Using VASP and PBE, we determined the formation energy, volume per atom and maximum atomic spin moment of 10 crystals that contain lithium. The table summarizes these results.

```
crystal              formation energy (eV/atom)  volume per atom (Å³)  max. spin moment of an atom (μB)
LiScCr2O4 (Pmmm)                         -2.024                 10.63                               2.5
LiMnO2 (R3m)                             -1.735                  9.65                               3.7
LiAg3Rh2O6 (C2/m)                        -0.746                 12.72                               0.6
LiFe6P4 (P-6m2)                          -0.545                 11.34                               1.4
LiNi6Si4 (R-3m)                          -0.493                 11.61                               0.0
Li8NiSb3 (P6_3/mcm)                      -0.442                 17.54                               0.4
Li8ZnFeGe3 (R3c)                         -0.278                 15.11                               2.6
LiLu4Co (F-43m)                          -0.122                 23.82                               0.0
Li4Fe2SiGe (P-3m1)                       -0.036                 14.58                               2.3
Li16Hf6Fe7 (Fm-3m)                        0.418                 15.26                               2.8
```

The volume per atom ranged from 9.65 Å³ for LiMnO2 to 23.82 Å³ for LiLu4Co. A larger volume per atom was, as a rule, accompanied by a higher formation energy. Against this tendency, the volume per atom of Li8NiSb3 (17.54 Å³) exceeded that of Li4Fe2SiGe (14.58 Å³), while the formation energy of Li8NiSb3, at -0.442 eV/atom, was lower than that of Li4Fe2SiGe, at -0.036 eV/atom. The 3 crystals that contain oxygen had a mean volume per atom of 11.00 Å³, compared with 15.61 Å³ for the others.